## Computed volume per atom and effective hole mass of crystals of space group Pm

In VASP 6.6.1, we ran PBEsol calculations on 21 crystals of space group Pm. The table holds the resulting volume per atom and effective hole mass.

| crystal | volume per atom (Å³) | hole mass (mₑ) |
|---|---|---|
| HfSiGe2O8 | 9.7 | 1.5 |
| ScAlN2 | 9.8 | 0.5 |
| ZnCd2CuGe2O8 | 10.9 | 2.4 |
| ZnGa6SiN8 | 11.1 | 0.8 |
| ScAl2InN4 | 12.4 | 0.6 |
| BiSbAsPO8 | 14.0 | 0.9 |
| ZrHfSnPb3O9 | 14.1 | 0.8 |
| La2LuYO6 | 14.5 | 1.8 |
| CsLiH2O2 | 15.1 | 1.4 |
| K2S3N2O3 | 20.3 | 3.8 |
| AlGa2InP4 | 21.4 | 0.2 |
| AlGa7As5P3 | 21.7 | 0.1 |
| Al4Ga4SbAs7 | 23.5 | 0.1 |
| Al8SbAs7 | 23.6 | 0.3 |
| Mg3Zn3TeSe3S2 | 24.0 | 0.4 |
| Al6Sb2As3P | 24.5 | 0.2 |
| Al10Sb5As2P3 | 25.1 | 0.3 |
| ScAlGaInAs4 | 25.4 | 0.1 |
| Al6Sb3As2P | 25.5 | 0.2 |
| Al3Ga2InSb6 | 29.9 | 0.1 |
| Al3GaInSb5 | 30.2 | 0.1 |

With 30.2 Å³, the volume per atom of Al3GaInSb5 is the largest in this table. The volume per atom of HfSiGe2O8, 9.7 Å³, is the smallest. As a tendency, a crystal with a larger volume per atom has a smaller effective hole mass. Not every pair fits. Take K2S3N2O3 (volume per atom 20.3 Å³, effective hole mass 3.8 mₑ) and ScAlN2 (volume per atom 9.8 Å³, effective hole mass 0.5 mₑ): K2S3N2O3 has the larger volume per atom, yet its effective hole mass is larger. The volume per atom is practically the same for ZnCd2CuGe2O8 (10.9 Å³) and for ZnGa6SiN8 (11.1 Å³). Even so, the effective hole mass of ZnCd2CuGe2O8 is 2.4 mₑ and that of ZnGa6SiN8 is 0.8 mₑ.